## Comparison of mean nearest-neighbour distance and formation energy across crystals of space group P4/mmm that contain oxygen

The values of mean nearest-neighbour distance and formation energy shown here for 8 crystals of space group P4/mmm that contain oxygen come from r2SCAN calculations carried out in VASP 6.6.1. No calculation is needed for the mean atomic mass, which is fixed by the chemical formula.

```
crystal,mean nearest-neighbour distance (Å),formation energy (eV/atom),mean atomic mass (u)
Ba2LaTaCu2O8,2.146,-2.69,61
ZrNbPb2O6,2.210,-2.45,69
BaZrFe2O6,2.051,-2.23,44
CrW2O9,1.872,-1.87,47
Ba6GaBiO2,2.935,-1.55,113
SrNi3O4,1.962,-1.48,41
Sc2SnPbO6,2.136,-1.45,51
ZnAl2GeO6,1.954,-1.03,29
```

There is a general tendency here: where the mean nearest-neighbour distance is larger, the mean atomic mass is usually higher as well. Comparing SrNi3O4 and CrW2O9 shows an exception. The mean nearest-neighbour distance is larger for SrNi3O4 (1.962 Å) than for CrW2O9 (1.872 Å). The mean atomic mass, however, is lower for SrNi3O4 (41 u) than for CrW2O9 (47 u). Ba6GaBiO2 has the largest mean nearest-neighbour distance in the table, at 2.935 Å, while CrW2O9 has the smallest mean nearest-neighbour distance, at 1.872 Å.